Density of states near the Fermi level and maximum atomic spin moment of crystals that contain selenium

For 10 crystals that contain selenium, the table gives the density of states near the Fermi level and maximum atomic spin moment. The calculations used RPBE as implemented in GPAW. All structures were first relaxed with PBEsol.

```json
[
  {"crystal": "MnCu2SnSe4", "structure": "I-42m", "DOS within 0.2 eV of the Fermi level (states/eV per atom)": 0.19, "max. spin moment of an atom (μB)": 3.97},
  {"crystal": "MnSe", "structure": "NiAs type", "DOS within 0.2 eV of the Fermi level (states/eV per atom)": 0.71, "max. spin moment of an atom (μB)": 3.61},
  {"crystal": "MnNiSeS", "structure": "Pmc2_1", "DOS within 0.2 eV of the Fermi level (states/eV per atom)": 0.40, "max. spin moment of an atom (μB)": 3.37},
  {"crystal": "FeBiSe3", "structure": "R3m", "DOS within 0.2 eV of the Fermi level (states/eV per atom)": 0.69, "max. spin moment of an atom (μB)": 2.46},
  {"crystal": "VCuTeSe", "structure": "Pmm2", "DOS within 0.2 eV of the Fermi level (states/eV per atom)": 0.40, "max. spin moment of an atom (μB)": 1.95},
  {"crystal": "VCuSeS", "structure": "Pmm2", "DOS within 0.2 eV of the Fermi level (states/eV per atom)": 0.36, "max. spin moment of an atom (μB)": 1.86},
  {"crystal": "VCuSeO", "structure": "Pmm2", "DOS within 0.2 eV of the Fermi level (states/eV per atom)": 0.55, "max. spin moment of an atom (μB)": 1.71},
  {"crystal": "Co3Sn2SeO", "structure": "R3m", "DOS within 0.2 eV of the Fermi level (states/eV per atom)": 0.41, "max. spin moment of an atom (μB)": 0.35},
  {"crystal": "Co3Sn2SeS", "structure": "R3m", "DOS within 0.2 eV of the Fermi level (states/eV per atom)": 0.49, "max. spin moment of an atom (μB)": 0.30},
  {"crystal": "Co3Sn2TeSe", "structure": "R3m", "DOS within 0.2 eV of the Fermi level (states/eV per atom)": 0.60, "max. spin moment of an atom (μB)": 0.25}
]
```

The maximum atomic spin moment ranges from 0.25 μB for Co3Sn2TeSe to 3.97 μB for MnCu2SnSe4. Across the table, the density of states near the Fermi level does not predict the maximum atomic spin moment in any clear way. The mean maximum atomic spin moment is 0.30 μB over the 3 crystals that contain cobalt and 2.70 μB over the remaining ones.